# The volume per atom, elastic constant C33, elastic constant C13 and elastic constant C12 of crystals of space group P6/mmm

The values in the table were not taken from experiment but calculated with PBE in CP2K: they gave the volume per atom, elastic constant C33, elastic constant C13 and elastic constant C12 of 9 crystals of space group P6/mmm.

| crystal | volume per atom (Å³) | C33 (GPa) | C13 (GPa) | C12 (GPa) |
|---|---|---|---|---|
| BaSi2 | 25.42 | 91.0 | 30.3 | 56.1 |
| SrSi2 | 22.94 | 86.3 | 29.9 | 82.5 |
| Li3As | 21.75 | 72.3 | -0.5 | 9.5 |
| CaSi2 | 20.45 | 83.6 | 29.1 | 107.2 |
| Li3P | 19.67 | 83.0 | -0.1 | 11.3 |
| Li2Ag | 16.41 | 103.8 | 14.6 | 24.1 |
| YB2 | 12.14 | 337.7 | 80.1 | 50.7 |
| Li3N | 11.16 | 143.3 | 6.5 | 30.6 |
| TaB2 | 9.14 | 458.7 | 198.8 | 144.8 |

The table showed a tendency for the elastic constant C33 to be lower in crystals whose volume per atom was larger. For BaSi2 compared with Li3P, the tendency was reversed. The volume per atom was 25.42 Å³ against 19.67 Å³, while the elastic constant C33 was 91.0 GPa against 83.0 GPa, so BaSi2 had the larger volume per atom and still the higher elastic constant C33.

Reading down the column, we found the largest volume per atom for BaSi2 (25.42 Å³) and the smallest volume per atom for TaB2 (9.14 Å³). For the 3 entries that contain silicon, the mean volume per atom came to 22.94 Å³, whereas the other entries gave 15.04 Å³. Along the series CaSi2 20.45 Å³, SrSi2 22.94 Å³, BaSi2 25.42 Å³, where one element moved down its group, the volume per atom grew steadily.